Below are elastic constant C12, maximum zone-centre phonon frequency without LO shift, longitudinal speed of sound and Poisson's ratio for 15 crystals that contain indium, as obtained from calculations with r2SCAN in the unnamed code.

\begin{tabular}{lrrrrr}
\hline
crystal & structure & C12 (GPa) & max. phonon at Γ, no LO shift (cm⁻¹) & longitudinal speed of sound (km/s) & Poisson's ratio \\
\hline
AlGa2In3N6 & P3m1 & 110 & 767.22 & 6.51 & 0.3015 \\
Al2GaInO6 & R3 & 172 & 704.66 & 8.04 & 0.2902 \\
AlInO3 & R3c & 164 & 698.35 & 7.35 & 0.2612 \\
ScGaIn2O6 & P-6m2 & 167 & 668.62 & 6.80 & 0.3265 \\
ScInO3 & R3c & 157 & 637.42 & 7.09 & 0.3166 \\
In2O3 & R-3c & 158 & 610.86 & 6.09 & 0.3280 \\
MgIn2O4 & spinel & 115 & 595.90 & 6.30 & 0.3080 \\
Y2InN3 & P-3m1 & 106 & 576.64 & 6.75 & 0.2613 \\
AlInAs2 & P-4m2 & 28 & 350.87 & 4.90 & 0.2715 \\
GaInAg2S4 & I-4 & 57 & 342.65 & 4.26 & 0.3751 \\
Ti2InGe & P6\_3/mmc & 59 & 302.90 & 5.08 & 0.2768 \\
In4Sb3P & P-43m & 37 & 274.37 & 3.81 & 0.2873 \\
InCuSe2 & I-42d & 52 & 210.52 & 4.03 & 0.3312 \\
KInSe2 & R-3m & 33 & 191.33 & 3.85 & 0.2748 \\
LuIn3 & Cu3Au type & 44 & 141.60 & 3.30 & 0.3062 \\
\hline
\end{tabular}

The data show a tendency for longitudinal speed of sound to increase with maximum zone-centre phonon frequency without LO shift: entries with a higher maximum zone-centre phonon frequency without LO shift mostly have a higher longitudinal speed of sound. The tendency does not hold for AlGa2In3N6 compared with ScInO3. With maximum zone-centre phonon frequency without LO shift values of 767.22 cm⁻¹ and 637.42 cm⁻¹, their longitudinal speeds of sound are 6.51 km/s and 7.09 km/s, so the longitudinal speed of sound of AlGa2In3N6 is lower. AlGa2In3N6 has the highest maximum zone-centre phonon frequency without LO shift, at 767.22 cm⁻¹. LuIn3 has the lowest, at 141.60 cm⁻¹.